**Density, Young's modulus, mean nearest-neighbour distance and maximum zone-centre phonon frequency without LO shift of crystals of space group C2/m**

We look at the density, Young's modulus, mean nearest-neighbour distance and maximum zone-centre phonon frequency without LO shift of 16 crystals of space group C2/m. The numbers are calculated, not measured. The method is PET-OMat-S, and the program is UPET.

```
crystal,density (g/cm³),Young's modulus (GPa),mean nearest-neighbour distance (Å),"max. phonon at Γ, no LO shift (cm⁻¹)"
GeBiSbTe4,6.929,27,2.96,168.19
Cd6Te3Se2S,6.700,59,2.88,158.91
AlGaSe3,4.806,75,2.47,313.51
Ni3Sb4,8.328,77,2.60,212.37
Ca5SeS4,2.821,90,2.86,265.29
CoCuAu2,14.258,91,2.69,217.18
Ni3RuN,8.975,166,1.91,653.68
CaZrMn4Si4,5.079,177,2.46,428.78
Fe4Ni,8.077,182,2.46,296.13
Co3Ni2,9.050,243,2.46,257.98
YSc2N3,4.848,320,2.29,614.82
Zr5TiN6,6.912,327,2.24,514.67
Zr4TiN5,6.859,330,2.23,520.81
W3Si4Ge2,10.474,345,2.62,407.95
WMoSi4,7.965,383,2.61,427.93
Zr6C5N,6.658,385,2.34,635.16
```

- Ni3RuN has the highest maximum zone-centre phonon frequency without LO shift here, 653.68 cm⁻¹. Cd6Te3Se2S has the lowest, 158.91 cm⁻¹.
- The maximum zone-centre phonon frequency without LO shift and the mean nearest-neighbour distance tend to move in opposite directions. A higher maximum zone-centre phonon frequency without LO shift mostly comes with a smaller mean nearest-neighbour distance.
- W3Si4Ge2 and Co3Ni2 do not fit the tendency. W3Si4Ge2 has a higher maximum zone-centre phonon frequency without LO shift (407.95 cm⁻¹, against 257.98 cm⁻¹ for Co3Ni2). Its mean nearest-neighbour distance is larger all the same (2.62 Å, against 2.46 Å).